Crystals of three elements: Fermi velocity and density of states near the Fermi level

Using MS2 as implemented in VASP, the Fermi velocity and density of states near the Fermi level were calculated for 10 crystals of three elements. The results are shown below. The crystal structures used here had been relaxed beforehand with PBE. Unlike the other columns, the mean atomic mass comes straight from the formula and not from the calculations.

| crystal | structure | mean atomic mass (u) | mean Fermi velocity (×10⁵ m/s) | DOS within 0.2 eV of the Fermi level (states/eV per atom) |
|---|---|---|---|---|
| InAgBi2 | Immm | 160.16 | 8.8 | 0.49 |
| GaInBi2 | P4/mmm | 150.63 | 9.5 | 0.55 |
| TaNbP2 | Imm2 | 83.95 | 3.9 | 0.17 |
| Zr2SeN | P4/mmm | 68.86 | 7.2 | 0.59 |
| NaDyS2 | R-3m | 62.40 | 0.9 | 0.67 |
| Zr2SN | P4/mmm | 57.13 | 8.0 | 0.52 |
| ZrMoN2 | R-3m | 53.80 | 4.7 | 0.54 |
| MnMoN2 | P-6m2 | 44.73 | 1.7 | 0.47 |
| VMoN2 | P-6m2 | 43.73 | 4.3 | 0.48 |
| ZrVN2 | P-6m2 | 42.55 | 3.0 | 0.50 |

For this set, the density of states near the Fermi level and the mean atomic mass appear to be unrelated.